### Crystals with the rock-salt structure that contain hydrogen: band gaps

Calculations with PBE in FLEUR give the band gaps shown here. The set holds 9 crystals with the rock-salt structure that contain hydrogen. All structures come from an earlier relaxation with PBEsol. One column is different. The mean atomic mass comes from the formula, not from the calculations.

| crystal | band gap (eV) | mean atomic mass (u) |
|---|---|---|
| PtH | 0.00 | 98 |
| LiH | 2.97 | 4 |
| RbH | 2.89 | 43 |
| VH | 0.00 | 26 |
| KH | 3.44 | 20 |
| TlH | 0.00 | 103 |
| CsH | 2.26 | 67 |
| NaH | 3.80 | 12 |
| NiH | 0.00 | 30 |

In most cases, the mean atomic mass is lower when the band gap is larger. This is a tendency, not a law. CsH goes against this. Its band gap is larger than that of VH, 2.26 eV against 0.00 eV. Yet its mean atomic mass is higher: 67 u against 26 u. Here is a group series: LiH 2.97 eV, NaH 3.80 eV, KH 3.44 eV, RbH 2.89 eV, CsH 2.26 eV. The band gap is not monotonic along it.